Copper interstitials in crystals that contain oxygen compared by maximum shift of a host atom and defect formation energy

The table lists maximum shift of a host atom and defect formation energy for 8 copper interstitials in crystals that contain oxygen. All values were calculated with PBE in VASP 6.6.1.

<table>
<tr><th>crystal</th><th>crystal structure</th><th>defect</th><th>max. shift of a host atom (Å)</th><th>defect formation energy (eV)</th></tr>
<tr><td>ScCuTeO</td><td>Pmm2</td><td>Cu interstitial, cell of 33 atoms</td><td>0.60</td><td>0.53</td></tr>
<tr><td>NaLiTaNbO6</td><td>C2</td><td>Cu interstitial, cell of 31 atoms</td><td>0.14</td><td>2.70</td></tr>
<tr><td>Si2P2O</td><td>Cmc2_1</td><td>Cu interstitial, cell of 31 atoms</td><td>0.23</td><td>1.27</td></tr>
<tr><td>NaCuO</td><td>I4/mmm</td><td>Cu interstitial, cell of 37 atoms</td><td>0.14</td><td>1.57</td></tr>
<tr><td>YNbO4</td><td>P2_1</td><td>Cu interstitial, cell of 25 atoms</td><td>0.31</td><td>3.32</td></tr>
<tr><td>NaTlO2</td><td>R-3m</td><td>Cu interstitial, cell of 29 atoms</td><td>0.73</td><td>1.96</td></tr>
<tr><td>Al2Ga2GeO8</td><td>C2/m</td><td>Cu interstitial, cell of 27 atoms</td><td>0.15</td><td>3.21</td></tr>
<tr><td>ZnO</td><td>wurtzite</td><td>Cu interstitial, cell of 37 atoms</td><td>1.10</td><td>3.29</td></tr>
</table>

Knowing the maximum shift of a host atom of a crystal here does not help predict its defect formation energy.

Each defect is neutral. The energies count atoms as exchanged with the pure elements.